**Crystals of space group Pm that contain sulfur: mean nearest-neighbour distance and density**

Using SIESTA with LDA, we computed the mean nearest-neighbour distance and density of 12 crystals of space group Pm that contain sulfur. The table summarizes the results.

```
crystal,mean nearest-neighbour distance (Å),density (g/cm³)
Sn2TeS,2.806,5.8
Cd4SeS3,2.498,5.3
ZrTeS2,2.514,5.3
TaInSe2S2,2.500,6.4
GeSnSe2S2,2.533,5.2
Ga8Te3Se3S2,2.439,5.2
Pt4Te2Se3S3,2.446,9.3
Mo4Te4SeS3,2.510,6.9
NbSn3Se4S4,2.531,5.2
In8Te3Se3S2,2.637,5.7
Sn4TeSeS6,2.624,5.2
Al8Te3Se3S2,2.439,3.7
```

Comparing mean nearest-neighbour distance with density across the table reveals no clear pattern. In this set, the density is highest for Pt4Te2Se3S3 (9.3 g/cm³) and lowest for Al8Te3Se3S2 (3.7 g/cm³). Not all of these crystals are necessarily possible to make, since some exist only on paper, and calculations of this kind cannot decide this.